Here we consider 11 single layers and report their electron affinity and band gap, which were calculated at the r2SCAN level with GPAW. The geometries were taken from an earlier relaxation with PBE+D3(BJ).

| crystal | electron affinity (eV) | band gap (eV) |
|---|---|---|
| CdCl2 | 3.8 | 4.596 |
| GaTe | 3.7 | 1.851 |
| MoS2 | 4.3 | 1.882 |
| PtSnSe2S2 | 4.8 | 1.442 |
| Cr2SiGeTe6 | 4.5 | 0.628 |
| Hf2TiSe6 | 5.3 | 0.319 |
| MgZnCl4 | 3.0 | 5.270 |
| LiBiBr4 | 4.4 | 2.899 |
| HfSe2 | 5.0 | 0.859 |
| InS | 4.4 | 2.293 |
| CuI | 2.4 | 2.526 |

The band gap and the electron affinity broadly move in opposite directions: where the band gap is larger, the electron affinity is usually smaller. Not every pair follows this pattern. Although LiBiBr4 has a larger band gap than GaTe, 2.899 eV versus 1.851 eV, its electron affinity of 4.4 eV is larger than that of GaTe, which is 3.7 eV.